For 8 crystals that contain germanium, the isotopically pure lattice thermal conductivity at 300 K, Young's modulus and transverse speed of sound were calculated with PET-OMat-S+D3(BJ), using UPET 0.3.1. The results are given in the following table.

| crystal | structure | lattice thermal conductivity at 300 K, single isotopes (W/(m K)) | Young's modulus (GPa) | transverse speed of sound (km/s) |
|---|---|---|---|---|
| Cu2HgGeTe4 | I-42m | 2 | 48 | 1.6 |
| MgCu2GeTe4 | I-42m | 4 | 48 | 1.8 |
| Sr6GeO8 | Fm-3m | 4 | 140 | 3.4 |
| LiGeBSe4 | I-4 | 5 | 43 | 1.9 |
| LiGeBS4 | I-4 | 8 | 59 | 2.9 |
| Ca6GeO8 | Fm-3m | 9 | 177 | 4.5 |
| TiPdGe | half-Heusler | 30 | 148 | 2.7 |
| SiGeO4 | Cmmm | 51 | 372 | 5.3 |

Among these crystals, Cu2HgGeTe4 had the lowest isotopically pure lattice thermal conductivity at 300 K (2 W/(m K)) and SiGeO4 the highest (51 W/(m K)). Crystals with a higher isotopically pure lattice thermal conductivity at 300 K generally also had a higher Young's modulus. A comparison of LiGeBSe4 and Cu2HgGeTe4 gave a contrary result: LiGeBSe4 had a higher isotopically pure lattice thermal conductivity at 300 K (5 W/(m K), against 2 W/(m K) for Cu2HgGeTe4), but its Young's modulus was lower (43 GPa, against 48 GPa).